**Exercise: comparing net spin moments per atom across crystals of three elements**

Let us work through a set of 13 crystals of three elements. Their net spin moments per atom were calculated with VASP 6.6.1 at the LAK level and are listed below. The atomic positions and cell shapes were taken from a relaxation with LDA. Note the difference in kind here: the mean atomic mass comes from the formula alone, not from the calculations.

```
crystal   structure  mean atomic mass (u)  net moment per atom (μB)
Fe2CoNi      P4/mmm                  57.3                     2.123
Mn2FePt3       Cmmm                 125.2                     1.996
Mn2FeNi3       Cmmm                  57.0                     1.892
MnCoNi2        C2/m                  57.8                     1.615
HfGa6Fe6       Immm                  71.7                     1.076
FeSbO3          R3m                  45.1                     0.998
MnCuP          Pnma                  49.8                     0.967
MnNiP          Pnma                  48.2                     0.917
Al2Co2Ni       P3m1                  46.1                     0.684
VOF             R-3                  28.6                     0.667
TaCrC2         R-3m                  64.2                     0.550
CrAl2Fe      P4/mmm                  40.5                     0.373
TiMnO4         Cmmm                  27.8                     0.000
```

Comparing the columns, crystals with a higher mean atomic mass mostly have a larger net spin moment per atom as well. An exception appears with TaCrC2 and FeSbO3. Although TaCrC2 has the higher mean atomic mass (64.2 u against 45.1 u), its net spin moment per atom of 0.550 μB is smaller than the 0.998 μB of FeSbO3. HfGa6Fe6 and Fe2CoNi also go against the tendency. The mean atomic mass of HfGa6Fe6 is higher (71.7 u versus 57.3 u), and still the net spin moment per atom of HfGa6Fe6, at 1.076 μB, is smaller than that of Fe2CoNi, at 2.123 μB.